**Ionisation energy, band gap and electron affinity of single layers that contain chlorine, as calculated**

Let's start with the table. It holds the ionisation energy, band gap and electron affinity of 12 single layers that contain chlorine, all computed with HSEsol in VASP. The geometry of each crystal comes from an earlier relaxation with PBEsol.

\begin{tabular}{lrrr}
\hline
crystal & ionisation energy (eV) & band gap (eV) & electron affinity (eV) \\
\hline
PbCl2 & 7.950 & 3.91 & 4.0 \\
NiCl2 & 7.969 & 3.89 & 4.1 \\
LiBiCl4 & 8.131 & 3.76 & 4.4 \\
KBiCl4 & 8.133 & 3.58 & 4.5 \\
NaBiCl4 & 8.232 & 3.71 & 4.5 \\
CdGeBr2Cl4 & 8.288 & 3.46 & 4.8 \\
BiCl3 & 8.438 & 4.31 & 4.1 \\
CaHgCl4 & 8.582 & 3.93 & 4.6 \\
CdGeCl6 & 8.698 & 4.05 & 4.7 \\
CaCdCl4 & 8.985 & 5.56 & 3.4 \\
ScCl3 & 9.108 & 5.46 & 3.6 \\
NiCl2O8 & 9.969 & 5.35 & 4.6 \\
\hline
\end{tabular}

The ionisation energy and the band gap mostly go up together here. Where the ionisation energy is higher, the band gap is usually larger too. CdGeBr2Cl4 and PbCl2 go against the trend. CdGeBr2Cl4 has the higher ionisation energy of the two (8.288 eV versus 7.950 eV), but its band gap of 3.46 eV is smaller than the 3.91 eV we get for PbCl2. The band gap is largest for CaCdCl4 (5.56 eV) and smallest for CdGeBr2Cl4 (3.46 eV).